**Band gap, ionisation energy, surface energy and mean nearest-neighbour distance of films that contain aluminium from calculation**

For 12 films that contain aluminium, the band gap, ionisation energy, surface energy and mean nearest-neighbour distance given below were calculated with PBEsol using the unnamed plane-wave code.

| crystal | crystal structure | film | band gap (eV) | ionisation energy (eV) | surface energy (J/m²) | mean nearest-neighbour distance (Å) |
|---|---|---|---|---|---|---|
| AlGaIn2Sb4(11-20) | P3m1 | 11.2 Å | 0.870 | 4.761 | 0.4 | 2.70 |
| Al2In2S5O(100) | C2 | 13.6 Å | 0.937 | 5.685 | 0.5 | 2.22 |
| GaAlSb2(110) | I-42d | 8.7 Å | 0.590 | 4.711 | 0.6 | 2.64 |
| Al4GaSb5(100) | Imm2 | 8.7 Å | 0.632 | 4.817 | 0.6 | 2.65 |
| AlInCu2O4(10-10) | P-3m1 | 5.3 Å | 0.687 | 5.045 | 0.7 | 1.86 |
| NbAlO4(010) | Pbcn | 5.6 Å | 3.905 | 7.452 | 0.8 | 1.80 |
| AlBiO3(11-20) | R-3 | 10.1 Å | 2.563 | 5.854 | 0.8 | 1.92 |
| Mg2AlAgS4(100) | I-42m | 14.2 Å | 1.566 | 6.301 | 0.9 | 2.31 |
| Al2GaAsP2(010) | Imm2 | 9.8 Å | 0.737 | 5.406 | 0.9 | 2.36 |
| GaAlP2(110) | I-42d | 7.7 Å | 1.211 | 5.586 | 0.9 | 2.33 |
| Al2O3(11-20) | R3m | 6.0 Å | 4.039 | 6.716 | 1.2 | 1.78 |
| AlN(110) | zinc blende | 9.3 Å | 2.626 | 5.731 | 2.4 | 1.85 |

Among these crystals, GaAlSb2(110) has the smallest band gap, 0.590 eV, while that of Al2O3(11-20) is largest, 4.039 eV. The ionisation energy and the band gap tend to rise together: a higher ionisation energy usually means a larger band gap. The tendency does not hold for AlInCu2O4(10-10) and AlGaIn2Sb4(11-20). Although AlInCu2O4(10-10) has the higher ionisation energy, 5.045 eV compared with 4.761 eV, its band gap of 0.687 eV is smaller than the 0.870 eV of AlGaIn2Sb4(11-20).